## Sheets that contain tellurium and their mean nearest-neighbour distance, interlayer binding energy and layer spacing

The table below covers 9 sheets that contain tellurium. The mean nearest-neighbour distance, interlayer binding energy and layer spacing in it were calculated with MACE-MPA-0+D3(BJ), using MACE.

| crystal | form | mean nearest-neighbour distance (Å) | binding energy of the two layers (J/m²) | layer spacing (Å) |
|---|---|---|---|---|
| ScSbTeSe2 | turned 180°, Te over Se | 2.81 | 0.256 | 10.50 |
| Sb2Te2Se | parallel, Te over Se | 2.95 | 0.268 | 10.83 |
| BiSbTe3 | turned 180°, Te over Te | 3.05 | 0.268 | 11.28 |
| Sb2Te3 | turned 180°, Te over Te | 3.02 | 0.277 | 11.15 |
| MoTeSe | turned 180°, Te over Se | 2.61 | 0.333 | 7.41 |
| HgPbTe2 | parallel, Te over a hollow | 2.90 | 0.407 | 7.99 |
| BiSbTe2Se | parallel, Te over Bi | 2.98 | 0.407 | 10.18 |
| InSbTe2Se | turned 180°, Te over In | 2.92 | 0.453 | 9.64 |
| MoTeS | turned 180°, S over Mo | 2.52 | 0.508 | 6.61 |

There's a tendency here in the other direction. Where the interlayer binding energy is higher, the layer spacing is usually smaller. If you compare Sb2Te3 with ScSbTeSe2, it goes against the trend. Sb2Te3 has the higher interlayer binding energy (0.277 J/m² against 0.256 J/m²), and still its layer spacing (11.15 Å) is larger than that of ScSbTeSe2 (10.50 Å). Among these crystals, MoTeS has the highest interlayer binding energy, 0.508 J/m², while ScSbTeSe2 has the lowest, 0.256 J/m². The 6 crystals that contain antimony have a mean interlayer binding energy of 0.322 J/m², and the rest have one of 0.416 J/m².